# Crystals that contain oxygen: formation energy and band gap

We calculated the formation energy and band gap of 12 crystals that contain oxygen with PBEsol, using Quantum ESPRESSO. The table collects the results. The mean atomic mass is read off the formula. It is not an output of the calculations.

| crystal | formation energy (eV/atom) | mean atomic mass (u) | band gap (eV) |
|---|---|---|---|
| SrCd2O3 (Cmmm) | -1.45 | 60 | 0.00 |
| HfVCu2O4 (P4/mmm) | -1.53 | 53 | 0.00 |
| Ba2MnIn2O6 (I4/mmm) | -1.91 | 60 | 0.00 |
| NaMo2O4 (I4_1/amd) | -1.66 | 40 | 0.00 |
| CaNbSnPbO6 (F-43m) | -2.07 | 55 | 0.00 |
| BaSrMgO3 (Imm2) | -2.53 | 50 | 1.45 |
| HfZn4SiO8 (I-4) | -2.12 | 43 | 2.42 |
| Mg3ZnO4 (P-43m) | -2.35 | 25 | 2.68 |
| NbPO5 (P4/nmm) | -2.56 | 29 | 3.27 |
| Hf2SiSnO8 (I-4m2) | -2.84 | 53 | 3.49 |
| SrCaHf2O6 (Fm-3m) | -3.36 | 58 | 3.72 |
| Sc2HfSiO7 (Cm) | -3.37 | 37 | 4.57 |

Crystals with a larger band gap mostly have a lower formation energy. BaSrMgO3 and HfZn4SiO8 are one counterexample. The band gap of HfZn4SiO8 (2.42 eV) is larger than that of BaSrMgO3 (1.45 eV), but the formation energy of HfZn4SiO8 (-2.12 eV/atom) is higher than that of BaSrMgO3 (-2.53 eV/atom). The 3 crystals that contain silicon have a mean band gap of 3.49 eV. The others average 1.24 eV.